# Films with (010) faces that contain tellurium: band gap, surface energy and mean nearest-neighbour distance

For 6 films with (010) faces that contain tellurium, the band gap, surface energy and mean nearest-neighbour distance below were calculated with LDA using CP2K 2026.2.

```
crystal	crystal structure	film	band gap (eV)	surface energy (J/m²)	mean nearest-neighbour distance (Å)
Sn3Te2Se(010)	C2/m	6.6 Å	0.000	0.577	2.96
ZrTe(010)	Pnma	3.7 Å	0.000	0.965	2.86
BiSbTe2S(010)	Pm	14.7 Å	0.382	0.455	2.73
Sc2GeTe3Se(010)	Imm2	8.7 Å	0.212	0.464	2.67
Ge2TeS(010)	Cm	11.9 Å	0.734	0.431	2.50
Ge3TeSeS(010)	Cm	9.9 Å	0.680	0.473	2.49
```

The 3 crystals that contain sulfur have a mean band gap of 0.599 eV, the others one of 0.071 eV. Where the mean nearest-neighbour distance is larger, the band gap is mostly smaller. The tendency fails for BiSbTe2S(010) compared with Sc2GeTe3Se(010): mean nearest-neighbour distance 2.73 Å against 2.67 Å, yet band gap 0.382 eV against 0.212 eV, so its band gap is larger despite its larger mean nearest-neighbour distance.